# Results for crystals that contain nickel: density of states near the Fermi level, maximum zone-centre phonon frequency without LO shift and volume per atom

The following table summarises the density of states near the Fermi level, maximum zone-centre phonon frequency without LO shift and volume per atom obtained so far for 6 crystals that contain nickel. Every value comes from a calculation with PW91, run in GPAW 26.7.0.

```
crystal                DOS within 0.2 eV of the Fermi level (states/eV per atom)  max. phonon at Γ, no LO shift (cm⁻¹)  volume per atom (Å³)
NiSi2 (fluorite)                                                           0.305                                308.33                  13.5
NiSi (CsCl type)                                                           0.328                                202.51                  11.5
AlNi (CsCl type)                                                           0.422                                285.92                  12.1
NiPdSi (half-Heusler)                                                      0.659                                338.90                  14.2
AlNi2W (Heusler)                                                           0.667                                293.20                  12.9
TiAlNi2 (Heusler)                                                          0.868                                310.18                  12.8
```

Among these crystals, NiPdSi has the largest volume per atom, at 14.2 Å³, while NiSi has the smallest, at 11.5 Å³. As the volume per atom becomes larger, the maximum zone-centre phonon frequency without LO shift generally becomes higher as well, though a few crystals may depart from this pattern. The comparison between NiSi2 and TiAlNi2 runs the other way. Although the volume per atom of NiSi2 is larger, at 13.5 Å³ against 12.8 Å³, its maximum zone-centre phonon frequency without LO shift is lower, at 308.33 cm⁻¹ against 310.18 cm⁻¹.